Calculated lattice parameter a, bulk modulus and elastic constant C44 in crystals of the CsCl type

Each row holds one of 12 crystals of the CsCl type. The columns give lattice parameter a, bulk modulus and elastic constant C44. The values come from calculations with PET-OMat-S in UPET.

| crystal | a (Å) | bulk modulus (GPa) | C44 (GPa) |
|---|---|---|---|
| RuGe | 3.035 | 200.6 | 40.7 |
| AlRu | 3.005 | 194.9 | 123.6 |
| MoSi | 3.045 | 194.1 | 80.8 |
| TaCu | 3.114 | 185.2 | 72.3 |
| FeRu | 2.959 | 183.1 | 145.1 |
| AlPt | 3.091 | 181.7 | 72.6 |
| CuPd | 3.009 | 150.6 | 92.0 |
| MnAu | 3.212 | 104.3 | 64.8 |
| CdAu | 3.391 | 87.0 | 33.0 |
| ScCd | 3.545 | 65.5 | 54.5 |
| LaZn | 3.759 | 43.7 | 32.8 |
| LiAg | 3.181 | 39.5 | 27.5 |

The table shows a tendency. As the bulk modulus grows, the lattice parameter a mostly falls. The tendency fails for RuGe and FeRu. The bulk modulus is 200.6 GPa for RuGe and 183.1 GPa for FeRu. The lattice parameter a is 3.035 Å for RuGe and 2.959 Å for FeRu, so that of RuGe is larger. At 200.6 GPa, RuGe has the highest bulk modulus in the table. At the other end stands LiAg, with 39.5 GPa.